# Volume per atom and density calculated for crystals that contain ruthenium

Calculations with PBE in the unnamed code give the volume per atom and density of the 12 crystals that contain ruthenium listed in the table below. The mean atomic mass needs no calculation of this kind, since the formula determines it.

```
crystal	volume per atom (Å³)	density (g/cm³)	mean atomic mass (u)
Al10Ni4Pd4PtRu (Pm)	13.54	7.5	61
LaRuPO (P4/nmm)	17.60	6.8	72
Ru2Os (P6/mmm)	14.22	15.3	131
CuRu4 (P6/mmm)	21.43	7.2	94
Ru4B (Im-3m)	13.92	9.9	83
RuAs3 (Cmcm)	23.35	5.8	81
Ru3Mo2 (R-3m)	14.85	11.1	99
TlRuS3 (cubic perovskite)	20.98	6.4	80
Hg2Ru (cubic Laves)	19.82	14.0	167
KRu (R-3m)	19.81	5.9	70
Al3RuN (P4/mmm)	12.13	5.4	39
TaRu2 (P6/mmm)	16.58	12.8	128
```

Of all the crystals in the table, Ru2Os has the highest density, 15.3 g/cm³, and Al3RuN the lowest, 5.4 g/cm³. A higher density mostly goes together with a higher mean atomic mass in this table, although some crystals depart from this.

Al10Ni4Pd4PtRu is an exception: its density is higher than that of RuAs3 (7.5 g/cm³ against 5.8 g/cm³), yet its mean atomic mass is lower, 61 u against 81 u. One might expect RuAs3, with its heavier atoms, to be the denser crystal. It is the less dense one because its volume per atom is 23.35 Å³, against 13.54 Å³ for Al10Ni4Pd4PtRu, and density is mean atomic mass divided by this volume.